### Computed densities of crystals of space group I4_122

The table lists 7 crystals of space group I4_122 together with their densities, calculated with PBE in the unnamed plane-wave code. The column of mean atomic masses does not derive from the calculations. It follows from the composition given by the formula.

\begin{tabular}{lrr}
\hline
crystal & mean atomic mass (u) & density (g/cm³) \\
\hline
BC & 11.4 & 2.21 \\
SiO2 & 20.0 & 2.19 \\
Si & 28.1 & 2.59 \\
P & 31.0 & 3.41 \\
GaP2 & 43.9 & 3.48 \\
Ge & 72.6 & 5.52 \\
GaAs2 & 73.2 & 4.90 \\
\hline
\end{tabular}

- Crystals with a higher density tend to have a higher mean atomic mass as well.
- A counterexample is provided by BC and SiO2. The density is 2.21 g/cm³ for BC and 2.19 g/cm³ for SiO2, so that of BC is higher. The mean atomic mass is 11.4 u for BC and 20.0 u for SiO2, so that of BC is lower.
- The density of a crystal equals its mean atomic mass divided by its volume per atom. With the mass in u and the volume in Å³, the quotient is multiplied by 1.6605 to give g/cm³.
- The highest density in the table belongs to Ge, with 5.52 g/cm³, and the lowest to SiO2, with 2.19 g/cm³.